# Computed volume per atom and band gap for crystals of space group I4/mmm that contain sulfur

The volume per atom and band gap shown here for 10 crystals of space group I4/mmm that contain sulfur come from r2SCAN calculations run in the unnamed plane-wave code. No calculation is needed for the mean atomic mass, since the formula fixes it.

```
crystal,volume per atom (Å³),band gap (eV),mean atomic mass (u)
In3Te2S,27.9,0.0,105.3
Sn2Pb2Se3S,27.7,0.0,115.1
CaS2,24.3,1.5,34.7
SrLi2Ta2S7,20.3,0.0,57.3
Cu2Pt2Te3S,19.6,0.0,116.5
BaCu2S2,19.1,0.7,65.7
SrCu2S2,17.8,1.4,55.8
Bi2SO2,17.7,1.2,96.4
CaCu2S2,16.7,1.3,46.3
Cu2Pt2TeS3,16.7,0.0,92.6
```

There is a general tendency here: the mean atomic mass is mostly lower where the band gap is larger. Not every pair fits. The band gap of Bi2SO2 is larger than that of SrLi2Ta2S7 (1.2 eV against 0.0 eV), and still the mean atomic mass of Bi2SO2 is higher (96.4 u against 57.3 u). Going down a group, as in CaCu2S2 1.3 eV, SrCu2S2 1.4 eV, BaCu2S2 0.7 eV, the band gap doesn't change in one direction throughout. The mean band gap is 0.0 eV across the 3 crystals that contain tellurium, compared with 0.9 eV across the others.